Each row of the table is one of 11 bismuth-doped crystals that contain tin, with its substitution energy, change in volume per atom and distance to the site's neighbours as obtained from PET-OMAD-S calculations in UPET 0.3.1.

<table>
<tr><th>crystal</th><th>crystal structure</th><th>defect</th><th>substitution energy (eV)</th><th>change in volume (%)</th><th>mean distance to neighbours (Å)</th></tr>
<tr><td>In4Sn3Pb</td><td>I-42m</td><td>Bi-doped, cell of 32 atoms</td><td>-0.2</td><td>-0.044</td><td>3.137</td></tr>
<tr><td>SnSb</td><td>rock salt</td><td>Bi-doped, cell of 32 atoms</td><td>0.2</td><td>0.752</td><td>3.096</td></tr>
<tr><td>SnPb3Te4</td><td>R3m</td><td>Bi-doped, cell of 32 atoms</td><td>0.3</td><td>0.225</td><td>3.192</td></tr>
<tr><td>Si3Sn</td><td>P2_1/m</td><td>Bi-doped, cell of 32 atoms</td><td>0.7</td><td>0.832</td><td>2.726</td></tr>
<tr><td>CdCu2SnSe4</td><td>I-42m</td><td>Bi-doped, cell of 32 atoms</td><td>0.9</td><td>1.212</td><td>2.759</td></tr>
<tr><td>Sn3TeSe2</td><td>P-3m1</td><td>Bi-doped, cell of 24 atoms</td><td>1.0</td><td>-0.482</td><td>3.085</td></tr>
<tr><td>Si6SnC</td><td>R3m</td><td>Bi-doped, cell of 32 atoms</td><td>1.0</td><td>0.767</td><td>2.548</td></tr>
<tr><td>Si2GeSn</td><td>P-4m2</td><td>Bi-doped, cell of 32 atoms</td><td>1.0</td><td>2.382</td><td>2.705</td></tr>
<tr><td>Rh3Sn2S2</td><td>R-3m</td><td>Bi-doped, cell of 28 atoms</td><td>1.7</td><td>2.064</td><td>2.654</td></tr>
<tr><td>Ge3Sn3N8</td><td>Imm2</td><td>Bi-doped, cell of 28 atoms</td><td>1.9</td><td>4.173</td><td>2.199</td></tr>
<tr><td>SnPb3O6</td><td>R-3</td><td>Bi-doped, cell of 40 atoms</td><td>2.1</td><td>2.084</td><td>2.145</td></tr>
</table>

The substitution energy mostly runs against the distance to the site's neighbours, so that a larger distance to the site's neighbours tends to come with a lower substitution energy. Bi-doped Si3Sn and Bi-doped Sn3TeSe2 are one counterexample. The distance to the site's neighbours of Bi-doped Sn3TeSe2 (3.085 Å) is larger than that of Bi-doped Si3Sn (2.726 Å), but the substitution energy of Bi-doped Sn3TeSe2 (1.0 eV) is higher than that of Bi-doped Si3Sn (0.7 eV). Looking at the substitution energy column, Bi-doped SnPb3O6 comes out on top with 2.1 eV and Bi-doped In4Sn3Pb at the bottom with -0.2 eV.

All defects considered here are neutral. Their energies refer to atoms exchanged with the pure elements.